In this experiment the band gap, lattice parameter b, formation energy and lattice parameter a of 14 crystals of space group P2/m that contain sulfur were computed with r2SCAN+D3(BJ), and the unnamed code was used for all runs. The table collects the results.

\begin{tabular}{lrrrr}
\hline
crystal & band gap (eV) & b (Å) & formation energy (eV/atom) & a (Å) \\
\hline
NbSnS4 & 0.00 & 3.53 & -0.86 & 5.759 \\
Sc4S3O3 & 0.39 & 3.34 & -2.75 & 6.285 \\
TaPtS4 & 0.00 & 3.51 & -0.77 & 5.663 \\
Al4Se3S3 & 1.04 & 3.56 & -1.07 & 6.174 \\
ZrSeS & 0.74 & 3.73 & -1.73 & 6.045 \\
Hf3TaSe6S2 & 0.00 & 3.64 & -1.45 & 8.797 \\
ZrSnS4 & 0.27 & 3.65 & -1.17 & 5.903 \\
Sb4Te3S3 & 0.00 & 4.09 & -0.19 & 6.911 \\
Bi4Te3S3 & 0.44 & 4.20 & -0.34 & 7.156 \\
Sb4Te4SeS & 0.24 & 4.17 & -0.20 & 7.230 \\
As4Te4SeS & 0.69 & 3.92 & -0.05 & 6.792 \\
In4Se3S3 & 0.52 & 3.88 & -0.73 & 6.707 \\
HfTiSe2S2 & 0.27 & 3.58 & -1.57 & 5.983 \\
Ga4Se3S3 & 0.00 & 3.61 & -0.62 & 6.259 \\
\hline
\end{tabular}

In the lattice parameter a column, the top value is found for Hf3TaSe6S2 and the bottom value for TaPtS4, 8.797 Å and 5.663 Å respectively. In most pairs of crystals, the one with the larger lattice parameter b also has the larger lattice parameter a. Compare ZrSnS4 with Sc4S3O3: although ZrSnS4 has the larger lattice parameter b, 3.65 Å as opposed to 3.34 Å, its lattice parameter a (5.903 Å) is smaller than that of Sc4S3O3 (6.285 Å). Close agreement in lattice parameter b between Hf3TaSe6S2 and Ga4Se3S3, at 3.64 Å and 3.61 Å, is not matched in lattice parameter a, which comes to 8.797 Å and 6.259 Å respectively. Moving one element down its group gives the series Al4Se3S3 6.174 Å, Ga4Se3S3 6.259 Å, In4Se3S3 6.707 Å, and the lattice parameter a rises throughout.